Calculations with PBEsol in VASP 6.6.1 provided the density of states near the Fermi level and substitution energy of 9 manganese-doped crystals, which are summarized in the table below.

| crystal | crystal structure | defect | DOS within 0.4 eV of the Fermi level (states/eV per atom) | substitution energy (eV) |
|---|---|---|---|---|
| MoC | WC type | Mn-doped, cell of 36 atoms | 0.2 | 0.91 |
| TiNbH4 | R-3m | Mn-doped, cell of 24 atoms | 0.3 | 1.71 |
| TiSi2 | Fddd | Mn-doped, cell of 36 atoms | 0.4 | 1.00 |
| W | Pm-3n | Mn-doped, cell of 32 atoms | 0.5 | 0.20 |
| PtTe | NiAs type | Mn-doped, cell of 32 atoms | 0.5 | 0.31 |
| Ni3S4 | Fd-3m | Mn-doped, cell of 28 atoms | 0.6 | -0.23 |
| Zr3Ta3Mo2Si4 | Amm2 | Mn-doped, cell of 24 atoms | 0.6 | 0.87 |
| NbRu2Mo | P4/mmm | Mn-doped, cell of 32 atoms | 1.0 | -0.21 |
| Ti2Ni | antifluorite | Mn-doped, cell of 24 atoms | 1.5 | 0.09 |

Of all entries, Mn-doped MoC shows the lowest density of states near the Fermi level, 0.2 states/eV per atom, and Mn-doped Ti2Ni the highest, 1.5 states/eV per atom. The density of states near the Fermi level and the substitution energy tend to move in opposite directions: a higher density of states near the Fermi level usually comes with a lower substitution energy. An exception is found in Mn-doped Zr3Ta3Mo2Si4 and Mn-doped W. The density of states near the Fermi level is 0.6 states/eV per atom for Mn-doped Zr3Ta3Mo2Si4 and 0.5 states/eV per atom for Mn-doped W, so Mn-doped Zr3Ta3Mo2Si4 has the higher density of states near the Fermi level, while its substitution energy, 0.87 eV, is higher than that of Mn-doped W, 0.20 eV.

All defects considered are neutral. Their energies are given for atoms exchanged with the pure elements.